Elastic constant C33, lattice parameter c and volume per atom of crystals of space group P31m

Here we look at 8 crystals of space group P31m. Their elastic constant C33, lattice parameter c and volume per atom were calculated in UPET with PET-OMat-S+D3(BJ), and the table below shows the results.

| crystal | C33 (GPa) | c (Å) | volume per atom (Å³) |
|---|---|---|---|
| MgZn3Sn2Se6 | 72.2 | 7.6828 | 27.52 |
| Hg6TeS5 | 82.6 | 6.9714 | 27.36 |
| Cd6TeS5 | 86.8 | 6.8876 | 26.61 |
| MgZn3Hg2Se6 | 102.9 | 6.8792 | 25.33 |
| Zn6TeS5 | 136.3 | 6.3672 | 20.76 |
| Sc2Al3InN6 | 277.5 | 5.3657 | 12.52 |
| AlGa3In2N6 | 308.9 | 5.3493 | 12.61 |
| GaIn2B3P3N3 | 374.8 | 5.5477 | 13.05 |

The elastic constant C33 ranges from 72.2 GPa for MgZn3Sn2Se6 up to 374.8 GPa for GaIn2B3P3N3. There is a general tendency in the table for the lattice parameter c to decrease as the elastic constant C33 increases. Not every pair follows the trend. Compare GaIn2B3P3N3 and Sc2Al3InN6: the elastic constant C33 is 374.8 GPa for GaIn2B3P3N3 and 277.5 GPa for Sc2Al3InN6, while the lattice parameter c is 5.5477 Å and 5.3657 Å, so here the lattice parameter c is larger for the crystal whose elastic constant C33 is higher.